The values below are calculated with PBE in VASP and cover the maximum gap near the Fermi level and distance to the site's neighbours of 8 point defects in crystals that contain chlorine.

| crystal | crystal structure | defect | max. gap near the Fermi level (eV) | mean distance to neighbours (Å) |
|---|---|---|---|---|
| RbVCl3 | P6_3/mmc | 5.56% S | 0.259 | 2.364 |
| CoIrCl6 | – | In-doped, sheet, cell of 32 atoms | 0.943 | 2.545 |
| TiCl3 | – | Pb-doped, sheet, cell of 32 atoms | 1.668 | 2.838 |
| Cs2TeCl6 | Fm-3m | Tl-doped, cell of 36 atoms | 2.733 | 3.741 |
| RbClO3 | R3m | 25% Sr | 3.955 | 2.910 |
| NaLiCl2O8 | Amm2 | Se-doped, cell of 24 atoms | 4.277 | 1.669 |
| RbKCl2 | P4/mmm | 12.5% Sr | 4.439 | 3.202 |
| H3ClO | – | S-doped, sheet, cell of 20 atoms | 5.610 | 1.420 |

The maximum gap near the Fermi level and the distance to the site's neighbours show no clear relation in this table. For the 3 crystals that contain oxygen, we find a mean distance to the site's neighbours of 2.000 Å. The remaining crystals average 2.938 Å. With 3.741 Å, Tl-doped Cs2TeCl6 tops the table in distance to the site's neighbours, and S-doped H3ClO comes last with 1.420 Å.